## Values of effective electron mass, formation energy and band gap for crystals of four elements

Below are 14 crystals of four elements with their effective electron mass, formation energy and band gap. All values were calculated with mBEEF using VASP.

| crystal | structure | electron mass (mₑ) | formation energy (eV/atom) | band gap (eV) |
|---|---|---|---|---|
| Al2GaSbP2 | Imm2 | 0.2 | −0.4767 | 1.2 |
| BaSrPb2O6 | Imm2 | 0.5 | −1.9167 | 0.4 |
| KNaNb2O6 | R3m | 1.2 | −2.7706 | 3.3 |
| MgCd2HgS4 | I-42m | 0.2 | −0.8243 | 1.8 |
| LaYAl2O6 | P4/mmm | 0.6 | −3.5627 | 3.9 |
| Al4SeCN2 | I-42m | 0.2 | −0.8910 | 1.0 |
| Al2GaP2N | Imm2 | 0.3 | −0.6099 | 1.2 |
| Cs8TeSeS2 | C2/m | 0.4 | −1.2033 | 2.3 |
| SrCaTi2O6 | I-42m | 0.8 | −3.4280 | 2.6 |
| Lu2MgHfO6 | R3 | 0.5 | −3.6289 | 5.5 |
| YScIn2N4 | P2/m | 0.2 | −0.8763 | 2.2 |
| MgZrTiO5 | Cmc2_1 | 2.5 | −3.4226 | 3.8 |
| BeAg2GeS4 | I-4 | 0.3 | −0.5100 | 2.1 |
| HfZnCu2Se4 | I-4 | 0.6 | −0.6676 | 1.3 |

At −0.4767 eV/atom, the formation energy of Al2GaSbP2 is the highest formation energy here. The lowest formation energy is that of Lu2MgHfO6, at −3.6289 eV/atom. There is a general tendency here: the band gap is mostly smaller where the formation energy is higher. BeAg2GeS4 doesn't follow this tendency: its formation energy is higher than that of BaSrPb2O6 (−0.5100 eV/atom against −1.9167 eV/atom), yet its band gap is larger (2.1 eV against 0.4 eV). A further case is HfZnCu2Se4 compared with Al4SeCN2. With −0.6676 eV/atom against −0.8910 eV/atom, the formation energy of HfZnCu2Se4 is higher, yet its band gap is larger: 1.3 eV for HfZnCu2Se4 and 1.0 eV for Al4SeCN2. On average, the formation energy is −3.1216 eV/atom for the 6 crystals that contain oxygen and −0.7574 eV/atom for the rest.